Calculated longitudinal speed of sound, mean nearest-neighbour distance, transverse speed of sound and Young's modulus of crystals of space group Cmmm

Calculated longitudinal speed of sound, mean nearest-neighbour distance, transverse speed of sound and Young's modulus are given for 14 crystals of space group Cmmm, using PET-OMat-S as implemented in UPET.

```
crystal      longitudinal speed of sound (km/s)  mean nearest-neighbour distance (Å)  transverse speed of sound (km/s)  Young's modulus (GPa)
Cs2Pb2BrCl5                               2.761                                 3.06                             1.368                   20.1
Co2IrSn3                                  4.646                                 2.66                             2.534                  167.4
CoNiPt2                                   4.404                                 2.65                             2.440                  239.7
NiCu2Pt                                   4.574                                 2.60                             2.209                  164.2
Ta3ZnGa                                   4.750                                 2.57                             2.672                  244.2
Al6CoRh2Ru3                               6.547                                 2.56                             3.687                  262.6
Al3FeNi4                                  6.036                                 2.48                             2.934                  150.1
NiRu3Si8                                  6.395                                 2.41                             2.914                  127.1
YIn3N4                                    6.137                                 2.36                             3.371                  219.8
YSc2AlN4                                  8.576                                 2.22                             5.042                  294.9
CdCoF4                                    5.011                                 2.09                             2.354                   73.3
YNbO4                                     7.210                                 2.05                             3.753                  185.2
Ir3RuO8                                   6.259                                 1.97                             3.138                  268.9
W2SO9                                     7.638                                 1.79                             4.695                  290.7
```

The data show a tendency for Young's modulus to be higher where transverse speed of sound is higher. An exception is Al3FeNi4, whose transverse speed of sound of 2.934 km/s exceeds that of CoNiPt2 (2.440 km/s), yet whose Young's modulus (150.1 GPa) is lower than that of CoNiPt2 (239.7 GPa). An additional deviation involves YNbO4 and Ta3ZnGa. Despite a higher transverse speed of sound of 3.753 km/s against 2.672 km/s for Ta3ZnGa, YNbO4 has a Young's modulus of 185.2 GPa, which is lower than the value of 244.2 GPa for Ta3ZnGa. Among all entries, YSc2AlN4 has the highest Young's modulus at 294.9 GPa, while Cs2Pb2BrCl5 has the lowest at 20.1 GPa.